Minimum direct gaps for crystals with the spinel structure that contain oxygen

For 7 crystals with the spinel structure that contain oxygen, the minimum direct gaps were calculated in GPAW with PBE0@PBE. The results are tabulated here. The structures used here were first relaxed with PBE. The column of mean atomic mass comes from the chemical formula alone.

| crystal | mean atomic mass (u) | minimum direct gap (eV) |
|---|---|---|
| Cd2SnO4 | 58.22 | 2.19 |
| In2CdO4 | 58.01 | 3.06 |
| CaBi2O4 | 74.58 | 3.50 |
| Ga2CdO4 | 45.12 | 3.80 |
| CdAl2O4 | 32.91 | 4.96 |
| ZnAl2O4 | 26.19 | 6.43 |
| Na2MoO4 | 29.42 | 6.94 |

A larger minimum direct gap mostly goes with a lower mean atomic mass in this table. CaBi2O4 has a larger minimum direct gap than Cd2SnO4 (3.50 eV against 2.19 eV). Its mean atomic mass is nevertheless higher: 74.58 u against 58.22 u.